The following table summarizes the defect formation energy, outward shift of the neighbours and maximum shift of a host atom calculated for 12 point defects in crystals that contain carbon, where every calculation used PET-OMAD-S in UPET.

| crystal | crystal structure | defect | defect formation energy (eV) | mean outward shift of neighbours (Å) | max. shift of a host atom (Å) |
|---|---|---|---|---|---|
| Ti2CN | R-3m | N-on-C antisite, cell of 32 atoms | -2.156 | 0.01 | 0.017 |
| ZrTiCN | R3m | N-on-C antisite, cell of 28 atoms | -2.002 | 0.01 | 0.026 |
| Nb2CN | Imma | N-on-C antisite (site 2 of 2), cell of 32 atoms | -1.341 | 0.07 | 0.077 |
| HfTa2NbC4 | C2/m | Hf-on-Ta antisite, cell of 32 atoms | -0.758 | 0.03 | 0.037 |
| Si3C | P3m1 | Si-on-C antisite (site 1 of 3), cell of 36 atoms | -0.549 | 0.31 | 0.396 |
| HfTa2C3 | I4/mmm | Ta-on-Hf antisite, cell of 30 atoms | 0.699 | -0.03 | 0.033 |
| Nb3AlC2 | P6_3/mmc | Nb-on-Al antisite, cell of 48 atoms | 1.141 | 0.02 | 0.077 |
| Hf2CN | R-3m | C vacancy, cell of 31 atoms | 2.071 | 0.05 | 0.065 |
| Ti2SiC | Pmm2 | Ti vacancy (12-fold site), +0.8% biaxial strain in the (001) plane, cell of 31 atoms | 2.271 | 0.32 | 0.410 |
| TiMo3CN3 | P3m1 | Mo vacancy (site 3 of 3), cell of 31 atoms | 2.394 | 0.01 | 0.087 |
| Ti2GaC | P6_3/mmc | C vacancy, cell of 31 atoms | 3.130 | 0.05 | 0.055 |
| TaC | P6_3mc | Ta vacancy (site 1 of 2), cell of 31 atoms | 4.301 | 0.09 | 0.146 |

Across the table, the maximum shift of a host atom generally follows the outward shift of the neighbours: where the outward shift of the neighbours is larger, the maximum shift of a host atom is usually larger too. This trend does not hold for every pair, however. Of the C vacancy in Ti2GaC and the Mo vacancy in TiMo3CN3, the C vacancy in Ti2GaC has the larger outward shift of the neighbours (0.05 Å against 0.01 Å), yet its maximum shift of a host atom (0.055 Å) is smaller than that of the Mo vacancy in TiMo3CN3 (0.087 Å).

Another case of this kind is the N-on-C antisite in Ti2CN, whose outward shift of the neighbours of 0.01 Å exceeds the -0.03 Å of the Ta-on-Hf antisite in HfTa2C3, yet whose maximum shift of a host atom of 0.017 Å is smaller than the corresponding 0.033 Å. Among the crystals in the table, the Ti vacancy in Ti2SiC has the largest maximum shift of a host atom (0.410 Å), whereas the N-on-C antisite in Ti2CN has the smallest (0.017 Å).

All defects are neutral, and their energies refer to atoms exchanged with the pure elements.